### Comparing lattice parameter a, formation energy and net spin moment per atom in crystals of space group I422 that contain bismuth

Each row is one of 7 crystals of space group I422 that contain bismuth, with its lattice parameter a, formation energy and net spin moment per atom as calculated with PBE in VASP. Here the calculations say nothing about whether each crystal can be made. Some of them exist only on paper.

```json
[
  {"crystal": "Hf10NiBi5", "a (Å)": 11.24, "formation energy (eV/atom)": -0.14, "net moment per atom (μB)": 0.00},
  {"crystal": "Sc10CrBi5", "a (Å)": 11.43, "formation energy (eV/atom)": -0.43, "net moment per atom (μB)": 0.01},
  {"crystal": "V10CoBiSb4", "a (Å)": 10.11, "formation energy (eV/atom)": 0.03, "net moment per atom (μB)": 0.02},
  {"crystal": "Ti2V8MnBi5", "a (Å)": 10.43, "formation energy (eV/atom)": 0.28, "net moment per atom (μB)": 0.06},
  {"crystal": "Hf10CoBi4Sb", "a (Å)": 11.21, "formation energy (eV/atom)": -0.20, "net moment per atom (μB)": 0.07},
  {"crystal": "Nb10FeBi4Sb", "a (Å)": 10.88, "formation energy (eV/atom)": 0.09, "net moment per atom (μB)": 0.16},
  {"crystal": "NbMn10Bi5", "a (Å)": 10.51, "formation energy (eV/atom)": 0.48, "net moment per atom (μB)": 2.08}
]
```

Nothing in the table has a lattice parameter a above that of Sc10CrBi5, 11.43 Å, or below that of V10CoBiSb4, 10.11 Å. There's a trend here: go to a higher formation energy and the lattice parameter a tends to be smaller. Take NbMn10Bi5 and V10CoBiSb4, though. The formation energy of NbMn10Bi5 is higher, 0.48 eV/atom to 0.03 eV/atom, but its lattice parameter a, at 10.51 Å, is larger than the 10.11 Å of V10CoBiSb4.